### Computed maximum shift of a host atom, defect formation energy and outward shift of the neighbours across point defects in crystals that contain yttrium

We calculate maximum shift of a host atom, defect formation energy and outward shift of the neighbours for 11 point defects in crystals that contain yttrium with SevenNet-0+D3(BJ), using SevenNet, and list them below.

| crystal | crystal structure | defect | max. shift of a host atom (Å) | defect formation energy (eV) | mean outward shift of neighbours (Å) |
|---|---|---|---|---|---|
| YAuO2 | P6_3/mmc | O vacancy, cell of 31 atoms | 0.9 | 4.0 | -0.214 |
| YNbO4 | P2_1 | Nb-on-Y antisite, cell of 24 atoms | 0.3 | 3.6 | -0.167 |
| YSiTe3 | – | Y vacancy, sheet, cell of 39 atoms | 0.2 | 4.7 | -0.106 |
| YSc2AlN4 | R3m | Y vacancy, cell of 31 atoms | 0.1 | 6.8 | 0.083 |
| Y3TlC | Pm-3m | Y-on-Tl antisite, cell of 40 atoms | 0.1 | 1.8 | 0.089 |
| Y3Sc4N7 | C2/m | Y vacancy (site 1 of 2), cell of 41 atoms | 0.2 | 6.9 | 0.146 |
| YSc2In3N6 | P3m1 | In vacancy (site 1 of 3), cell of 35 atoms | 0.2 | 1.6 | 0.159 |
| YScAl2In2N6 | P3m1 | Al vacancy (site 2 of 2), cell of 35 atoms | 0.2 | 5.8 | 0.171 |
| YSc3AlN5 | R3m | Sc vacancy (site 2 of 3), cell of 29 atoms | 0.2 | 8.3 | 0.176 |
| La5YO9 | P3m1 | La vacancy (site 5 of 5), cell of 44 atoms | 0.7 | 11.4 | 0.306 |
| La4Y2O9 | C2/m | Y vacancy, cell of 29 atoms | 0.8 | 12.1 | 0.338 |

Crystals with a higher defect formation energy tend to have a larger outward shift of the neighbours as well. Not every pair follows the rule. The defect formation energy of the Y vacancy in YSiTe3 is higher than that of the In vacancy in YSc2In3N6, 4.7 eV against 1.6 eV, yet its outward shift of the neighbours, -0.106 Å, is smaller than that of the In vacancy in YSc2In3N6, 0.159 Å. The outward shift of the neighbours is largest for the Y vacancy in La4Y2O9, at 0.338 Å, and smallest for the O vacancy in YAuO2, at -0.214 Å.

All defects here carry no charge, and their energies assume exchange of atoms with the pure elements.